**Band gap and effective hole mass of crystals that contain germanium: calculated values**

Calculations with LDA in CP2K gave the band gap and effective hole mass shown below for 6 crystals that contain germanium. Structures: relaxed in advance with PBEsol, not with the method used for these values.

\begin{tabular}{lrr}
\hline
crystal & band gap (eV) & hole mass (mₑ) \\
\hline
Ge3TeSeS (Cm) & 0.30 & 0.066 \\
Si4GeSn (Imm2) & 0.32 & 0.157 \\
Si4Ge (R3m) & 0.51 & 0.192 \\
TiGeO4 (Pmn2\_1) & 1.49 & 1.711 \\
Ge3N4 (P31c) & 2.37 & 1.389 \\
Si2GeN4 (Pm) & 3.86 & 1.094 \\
\hline
\end{tabular}

Most crystals with a larger effective hole mass also show a larger band gap. TiGeO4 departs from the tendency relative to Si2GeN4: a larger effective hole mass (1.711 mₑ against 1.094 mₑ) with a smaller band gap (1.49 eV against 3.86 eV). The band gap is largest for Si2GeN4, at 3.86 eV, and smallest for Ge3TeSeS, at 0.30 eV.